The table lists the elastic constant C33, maximum zone-centre phonon frequency without LO shift and mean nearest-neighbour distance of 7 crystals that contain carbon, calculated with PET-MAD-S 1.6+D3(BJ) in UPET.

\begin{tabular}{lrrrr}
\hline
crystal & structure & C33 (GPa) & max. phonon at Γ, no LO shift (cm⁻¹) & mean nearest-neighbour distance (Å) \\
\hline
TiSiC2 & P6\_3mc & 272 & 849.61 & 1.9101 \\
Al2CS & R3m & 204 & 751.45 & 2.0262 \\
TiSi4C5 & R3m & 475 & 902.59 & 1.8903 \\
ZrSiC2 & P6\_3mc & 274 & 873.75 & 1.9498 \\
Si3C3N8 & R-3m & 949 & 1017.21 & 1.6218 \\
GePbC2 & P-4m2 & 201 & 606.95 & 2.0786 \\
HfSiC2 & P6\_3mc & 291 & 898.47 & 1.9390 \\
\hline
\end{tabular}

Every crystal holds the same place in the order by elastic constant C33 as in the order by maximum zone-centre phonon frequency without LO shift.